We calculated the density, mean nearest-neighbour distance and formation energy of 7 crystals with the rock-salt structure with vdW-DF-cx, using VASP, and the results are collected in the following table. Only the mean atomic mass is taken directly from the formula rather than from the calculations.

| crystal | density (g/cm³) | mean nearest-neighbour distance (Å) | formation energy (eV/atom) | mean atomic mass (u) |
|---|---|---|---|---|
| ScBi | 7.984 | 2.978 | -0.73 | 127.0 |
| MoP | 7.092 | 2.458 | -0.03 | 63.5 |
| InTe | 6.804 | 3.093 | -0.30 | 121.2 |
| SnTe | 6.503 | 3.156 | -0.32 | 123.2 |
| InSe | 6.474 | 2.918 | -0.45 | 96.9 |
| BeTe | 5.938 | 2.673 | 0.06 | 68.3 |
| SiSn | 5.518 | 2.806 | 0.26 | 73.4 |

Of all entries, SnTe shows the largest mean nearest-neighbour distance, 3.156 Å, and MoP the smallest, 2.458 Å. In general, a larger mean nearest-neighbour distance is accompanied by a higher mean atomic mass. An exception is InTe: its mean nearest-neighbour distance (3.093 Å) is larger than that of ScBi (2.978 Å), yet its mean atomic mass (121.2 u) is lower than that of ScBi (127.0 u).